### Transverse speed of sound, density, elastic constant C11 and elastic constant C12 of crystals of three elements: calculated values

The table lists the transverse speed of sound, density, elastic constant C11 and elastic constant C12 of 8 crystals of three elements, as calculated with HSE06 in the unnamed plane-wave code.

| crystal | transverse speed of sound (km/s) | density (g/cm³) | C11 (GPa) | C12 (GPa) |
|---|---|---|---|---|
| TiAl5Rh (P4/mmm) | 4.14 | 4.3 | 233.7 | 58.47 |
| Al2CoNi (Heusler) | 4.11 | 6.0 | 249.1 | 102.82 |
| NbMoSi (P-62m) | 4.05 | 7.9 | 412.7 | 172.06 |
| ZrHf3N4 (P4/mmm) | 3.65 | 12.2 | 477.6 | 249.27 |
| Nb6CoRh (Pm-3) | 3.28 | 9.1 | 427.4 | 115.69 |
| SrNiF6 (R-3m) | 2.21 | 4.4 | 69.1 | 44.00 |
| ZnAl2Te4 (P-42m) | 2.14 | 4.9 | 56.8 | 32.13 |
| Al2CdTe4 (P-42m) | 1.88 | 4.9 | 50.7 | 33.74 |

For ZrHf3N4 a density of 12.2 g/cm³ was obtained, the highest in the set, and for TiAl5Rh one of 4.3 g/cm³, the lowest. Crystals with a higher elastic constant C11 tend to have a higher density as well. This tendency is not followed by TiAl5Rh and Al2CdTe4. Although TiAl5Rh has the higher elastic constant C11 (233.7 GPa, compared with 50.7 GPa for Al2CdTe4), its density of 4.3 g/cm³ is lower than the 4.9 g/cm³ of Al2CdTe4.